### Density, volume per atom and density of states near the Fermi level of crystals that contain aluminium: Calculated Values

The density, volume per atom and density of states near the Fermi level of 6 crystals that contain aluminium were computed in CP2K 2026.2 at the PBEsol level and are listed here. Of the quantities shown, the mean atomic mass is the one set by the formula alone.

| crystal | structure | density (g/cm³) | volume per atom (Å³) | DOS within 0.2 eV of the Fermi level (states/eV per atom) | mean atomic mass (u) |
|---|---|---|---|---|---|
| AlPt | P2_13 | 12.66 | 14.6 | 0.2 | 111.0 |
| AlPt | R-3m | 12.51 | 14.7 | 0.3 | 111.0 |
| ZrHfAl4 | F-43m | 6.02 | 17.4 | 0.4 | 62.9 |
| Al4CuRh | P4/mmm | 4.58 | 16.6 | 0.5 | 45.7 |
| LaTiAl4 | P6/mmm | 4.09 | 19.9 | 0.6 | 49.1 |
| NbAl2Co | I-4m2 | 5.97 | 14.3 | 0.8 | 51.5 |

Of all entries, NbAl2Co reaches the highest density of states near the Fermi level (0.8 states/eV per atom) and AlPt (P2_13) the lowest (0.2 states/eV per atom). In most pairs, the crystal with the higher density of states near the Fermi level has the lower density. NbAl2Co and Al4CuRh run against this tendency: NbAl2Co has the higher density of states near the Fermi level (0.8 states/eV per atom against 0.5 states/eV per atom), yet its density is higher, 5.97 g/cm³ against 4.58 g/cm³.